### Calculated mean nearest-neighbour distance and density of crystals that contain nitrogen

All of the numbers in the following table come from calculations with SCAN, run in VASP. They give the mean nearest-neighbour distance and density of 13 crystals that contain nitrogen.

```
crystal           mean nearest-neighbour distance (Å)  density (g/cm³)
Th2BiN2 (I4/mmm)                               2.6091           10.055
Hf4C3N (Pm-3m)                                 2.2916           13.178
Hf5NbN6 (P-3m1)                                2.2288           13.166
TaNb2N3 (R32)                                  2.2270           10.361
Nb3CN2 (Pmmn)                                  2.2014            7.915
Hf3Ti4N7 (R-3m)                                2.1687            9.501
TaNb2VN4 (R3m)                                 2.1443            9.497
ScBN2 (P4/mmm)                                 2.1025            3.740
GeSn5N8 (F-43m)                                2.0561            7.302
Sn3N4 (I-43d)                                  2.0531            6.566
InAlN2 (P-6m2)                                 2.0519            5.613
Al2AsN (P3m1)                                  2.0441            3.740
Si2GeN4 (spinel)                               1.8699            5.014
```

The mean nearest-neighbour distance and the density generally go up together here: where the mean nearest-neighbour distance is larger, the density is usually higher too. An exception can be found in ScBN2 and InAlN2. With 2.1025 Å, ScBN2 has a larger mean nearest-neighbour distance than InAlN2 with 2.0519 Å, yet its density (3.740 g/cm³) is lower than the density of InAlN2 (5.613 g/cm³). A similar mean nearest-neighbour distance does not guarantee a similar density, as Hf5NbN6 and Nb3CN2 show. With 2.2288 Å and 2.2014 Å, their mean nearest-neighbour distance hardly differs, but the density is 13.166 g/cm³ and 7.915 g/cm³ respectively.